## Crystals of space group P-3m1 that contain nitrogen: lattice parameter a and formation energy

For 7 crystals of space group P-3m1 that contain nitrogen, the lattice parameter a and formation energy listed here come from calculations with r2SCAN+SOC, carried out in the unnamed plane-wave code. One column stands apart: the mean atomic mass is read off the formula, not obtained from the calculations.

```json
[
  {"crystal": "WMo3N4", "a (Å)": 2.842, "mean atomic mass (u)": 66, "formation energy (eV/atom)": -0.416},
  {"crystal": "TaMo3N4", "a (Å)": 2.858, "mean atomic mass (u)": 66, "formation energy (eV/atom)": -0.627},
  {"crystal": "VMo3N4", "a (Å)": 2.831, "mean atomic mass (u)": 49, "formation energy (eV/atom)": -0.691},
  {"crystal": "TiMo3N4", "a (Å)": 2.850, "mean atomic mass (u)": 49, "formation energy (eV/atom)": -0.812},
  {"crystal": "Ti3C2N", "a (Å)": 3.036, "mean atomic mass (u)": 30, "formation energy (eV/atom)": -1.382},
  {"crystal": "Zr3C2N", "a (Å)": 3.304, "mean atomic mass (u)": 52, "formation energy (eV/atom)": -1.411},
  {"crystal": "Hf3C2N", "a (Å)": 3.256, "mean atomic mass (u)": 96, "formation energy (eV/atom)": -1.456}
]
```

The largest lattice parameter a in the table belongs to Zr3C2N, at 3.304 Å, while VMo3N4 sits at the other end with 2.831 Å. There is a general trend linking the two properties. Crystals whose lattice parameter a is larger mostly have a formation energy that is lower. The comparison between WMo3N4 and VMo3N4 breaks the pattern. The lattice parameter a is 2.842 Å for WMo3N4 and 2.831 Å for VMo3N4, but the formation energy of WMo3N4, -0.416 eV/atom, is higher than the -0.691 eV/atom found for VMo3N4. In the series Ti3C2N 3.036 Å, Zr3C2N 3.304 Å, Hf3C2N 3.256 Å, one element moves down its group, but the lattice parameter a does not follow a single direction. Among the 4 entries that contain molybdenum, the mean lattice parameter a is 2.845 Å, while for the others it is 3.199 Å.